## Calculated density of states near the Fermi level and work function for films that contain vanadium

Calculations with MS2 in GPAW gave the density of states near the Fermi level and work function listed here. The table holds 7 films that contain vanadium. Geometry: relaxed with PBE before the calculations shown here.

```
crystal,crystal structure,film,DOS within 0.2 eV of the Fermi level (states/eV per atom),work function (eV)
HfVAs(001),–,"7 Å, As at the surface",0.59,2.9
HfVGe(001),–,"7 Å, Ge at the surface",0.74,3.3
HfVGa(001),–,"7 Å, Ga at the surface",0.56,3.6
HfVPb(001),–,"7 Å, Pb at the surface",1.20,3.7
TaNb3V2N6(10-10),P-62m,13.0 Å,0.43,4.2
VP(10-10),NiAs type,5.4 Å,0.89,4.9
VB2(11-20),P6/mmm,4.5 Å,0.46,5.3
```

Sorting by work function gives no clear order in density of states near the Fermi level. The two look unrelated in this set.